**Films that contain indium: band gap and electron affinity**

We start with a table of 12 films that contain indium. Its columns show the band gap and electron affinity, each calculated with VASP 6.6.1 at the PBEsol level.

```
crystal             crystal structure                   film  band gap (eV)  electron affinity (eV)
Al2GaInS6(010)                     Cm                  7.4 Å            0.7                   4.696
LiInO2(001)                  I4_1/amd                  4.6 Å            0.7                   4.664
Ga2In2AsPN2(11-20)                  –  7 Å, P at the surface            0.2                   4.454
In6Sb2AsP3(010)                    Cm                 19.5 Å            0.3                   4.363
InAs(10-10)                  wurtzite                 11.1 Å            0.6                   4.292
InBAsP(11-20)                    P3m1                  7.4 Å            0.7                   4.182
In3As2P(11-20)                   P3m1                  8.5 Å            1.0                   4.031
AlInSbAs(11-20)                  P3m1                  8.6 Å            1.2                   3.917
AlGaIn2P4(010)                     Cm                  4.0 Å            1.9                   3.804
GaIn2Sb2As(11-20)                P3m1                  4.4 Å            1.1                   3.769
GaInP2(110)                    Pmn2_1                 10.7 Å            1.2                   3.543
In2IBr(010)                      Amm2                  4.6 Å            1.8                   3.436
```

The largest electron affinity in this table is that of Al2GaInS6(010), 4.696 eV, while the smallest is that of In2IBr(010), 3.436 eV. The band gap and the electron affinity tend to move in opposite directions in this table, although not without exception. Compared with In6Sb2AsP3(010), Al2GaInS6(010) has the larger band gap (0.7 eV against 0.3 eV), yet its electron affinity of 4.696 eV is larger than the 4.363 eV of In6Sb2AsP3(010). We see this again for LiInO2(001) and InAs(10-10). Here LiInO2(001) has the larger band gap, 0.7 eV compared with 0.6 eV for InAs(10-10). Even so, its electron affinity is larger, at 4.664 eV as opposed to 4.292 eV.